SIESTA 5.4.2 calculations at the optB88-vdW level provide the band gaps listed here for 6 crystals that contain rubidium. PBEsol was used beforehand to relax the crystal structures. No calculation is involved in the mean atomic mass, which is taken from the formula.

```
crystal           band gap (eV)  mean atomic mass (u)
RbLiTa2O6 (R32)           2.282                 55.03
CsRbCu2O4 (Amm2)          0.835                 51.18
Rb4CrS4 (P-43m)           0.606                 58.01
Rb4MoS4 (P-43m)           0.319                 62.90
Rb4RuS4 (P-43m)           0.304                 63.46
Rb4WS4 (P-43m)            0.000                 72.66
```

With 2.282 eV, RbLiTa2O6 has the largest band gap listed, while Rb4WS4 has the smallest at 0.000 eV. In most cases, the crystals whose mean atomic mass is higher have a smaller band gap. Not every pair follows this. For RbLiTa2O6, the mean atomic mass is higher than for CsRbCu2O4 (55.03 u against 51.18 u), but the band gap is larger (2.282 eV against 0.835 eV). The series Rb4CrS4 0.606 eV, Rb4MoS4 0.319 eV, Rb4WS4 0.000 eV changes one element down a group, and each step lowers the band gap.